## Ionisation energy and band gap for films that contain indium

For 20 films that contain indium I ran LDA calculations in GPAW 26.7.0. The table gives the resulting ionisation energy and band gap. The structures were relaxed beforehand with PBEsol.

| crystal | crystal structure | film | ionisation energy (eV) | band gap (eV) |
|---|---|---|---|---|
| In2SbAs(11-20) | R3m | 6.7 Å | 4.9 | 0.2 |
| LiInSe2(110) | I-42d | 8.4 Å | 6.2 | 1.7 |
| GaInSbN(11-20) | R3m | 3.9 Å | 5.1 | 1.6 |
| GaInP2(11-20) | R3m | 4.0 Å | 5.1 | 0.6 |
| InS(001) | Pnnm | 3.9 Å | 5.6 | 1.3 |
| In2Tl3I5(110) | – | 15 Å, In at the surface | 5.2 | 0.9 |
| Al2Ga2In2Sb3As3(10-10) | – | 7 Å, Sb at the surface | 4.1 | 0.2 |
| AlInSbAs(11-20) | P3m1 | 8.6 Å | 5.1 | 1.1 |
| Al3InAs4(010) | Cm | 8.2 Å | 5.4 | 1.1 |
| LiInO2(11-20) | R-3m | 4.8 Å | 5.4 | 1.1 |
| Al2Ga2In2As3P3(10-10) | – | 7 Å, P at the surface | 5.5 | 1.2 |
| Al2InAsP2(11-20) | P3m1 | 10.0 Å | 5.5 | 1.0 |
| ScInTeS(11-20) | – | 7 Å, Te at the surface | 4.9 | 0.7 |
| InBSb2(11-20) | P3m1 | 4.0 Å | 5.0 | 0.7 |
| GaInSbP(11-20) | R3m | 4.2 Å | 5.3 | 1.3 |
| Ga2InP3(100) | I-4m2 | 7.9 Å | 5.4 | 1.0 |
| AlIn4As2P3(010) | Cm | 6.2 Å | 5.3 | 0.5 |
| CuInS2(110) | I-42d | 7.8 Å | 5.2 | 0.7 |
| GaIn2Sb2As(100) | Imm2 | 8.8 Å | 4.7 | 0.8 |
| AlIn2P3(010) | Cc | 12.2 Å | 5.5 | 1.2 |

Where the ionisation energy is higher, the band gap is mostly larger as well. One exception: Al2InAsP2(11-20) has a higher ionisation energy than GaInSbN(11-20), 5.5 eV against 5.1 eV, but its band gap is smaller, 1.0 eV against 1.6 eV.